**Crystals of space group Pmmm: calculated product of resistivity and mean free path, Drude plasma energy and density**

The table gives the product of resistivity and mean free path, Drude plasma energy and density calculated for 7 crystals of space group Pmmm. The calculations were performed with VASP 6.6.1 at the PBEsol level. No calculation is involved in the mean atomic mass, which is fixed by the formula of each compound.

| crystal | resistivity × mean free path (×10⁻¹⁶ Ω m²) | mean atomic mass (u) | Drude plasma energy (eV) | density (g/cm³) |
|---|---|---|---|---|
| AgPt | 9.265 | 151 | 5.39 | 16.042 |
| Ag3Pt | 10.858 | 130 | 6.44 | 13.385 |
| FeNi2Pt | 7.637 | 92 | 5.41 | 12.802 |
| AlCoNiIr | 6.957 | 84 | 4.86 | 11.664 |
| FeCoPd2 | 8.078 | 82 | 5.96 | 10.504 |
| TiAlCoRh | 11.887 | 59 | 3.98 | 7.568 |
| Al5Ag | 6.902 | 40 | 9.45 | 4.127 |

The lowest density is obtained for Al5Ag, with 4.127 g/cm³, and the highest for AgPt, with 16.042 g/cm³. Sorting by mean atomic mass reproduces the order by density exactly for all crystals in the table.